This brief covers 7 iron-doped crystals. For each, it gives gap between filled and empty levels, change in volume per atom and distance to the site's neighbours. The values come from r2SCAN calculations run in VASP 6.6.1.

| crystal | crystal structure | defect | gap between filled and empty levels (eV) | change in volume (%) | mean distance to neighbours (Å) |
|---|---|---|---|---|---|
| AlGa4As5 | R3m | Fe-doped, cell of 30 atoms | 0.14 | -0.10 | 2.4278 |
| MgMnO2 | C2/m | Fe-doped, cell of 32 atoms | 1.30 | -0.50 | 2.1811 |
| Ba2SrTi3O9 | Amm2 | Fe-doped, cell of 30 atoms | 0.58 | -0.65 | 1.9833 |
| IrSi | P2_13 | Fe-doped, cell of 32 atoms | 0.00 | -1.22 | 2.6660 |
| PtSnSe4 | Imma | Fe-doped, cell of 24 atoms | 0.00 | -1.33 | 2.4694 |
| CdTe | zinc blende | Fe-doped, cell of 32 atoms | 0.00 | -1.37 | 2.6573 |
| CaLa2RuO6 | R-3 | Fe-doped, cell of 40 atoms | 0.48 | -1.46 | 1.9172 |

The 3 crystals that contain oxygen have a mean gap between filled and empty levels of 0.79 eV. The others average 0.04 eV. The trend is negative. A larger distance to the site's neighbours usually comes with a smaller gap between filled and empty levels. Compare Fe-doped MgMnO2 with Fe-doped CaLa2RuO6. The distance to the site's neighbours of Fe-doped MgMnO2 is larger, at 2.1811 Å against 1.9172 Å. The gap between filled and empty levels of Fe-doped MgMnO2 is larger, at 1.30 eV against 0.48 eV. This breaks the trend.